### Crystals that contain silicon: computed mean nearest-neighbour distance and minimum optical phonon frequency

For 10 crystals that contain silicon, mean nearest-neighbour distance and minimum optical phonon frequency were calculated with r2SCAN+D3(BJ) in the unnamed plane-wave code. The table sums up what came out.

| crystal | mean nearest-neighbour distance (Å) | min. optical phonon at Γ (cm⁻¹) |
|---|---|---|
| Si3CO8 (C2/m) | 1.65 | -464 |
| TiCd2SiO6 (Fm-3m) | 1.95 | -279 |
| ZnAg2SiS4 (Pmn2_1) | 2.24 | 34 |
| SiTe2 (Ibam) | 2.52 | 44 |
| SiO2 (C222_1) | 1.61 | 55 |
| ZnCu2SiS4 (Pmn2_1) | 2.19 | 65 |
| SiSe2 (I-42d) | 2.28 | 75 |
| ZnSiN2 (P3m1) | 1.77 | 173 |
| Si3GeO8 (C2/m) | 1.77 | 213 |
| SiO2 (CdI2 type) | 1.79 | 568 |

Knowing the mean nearest-neighbour distance of a crystal here tells you little about its minimum optical phonon frequency.

A quick note on the table: negative frequencies stand for imaginary ones. An imaginary frequency means the structure is not stable in this form.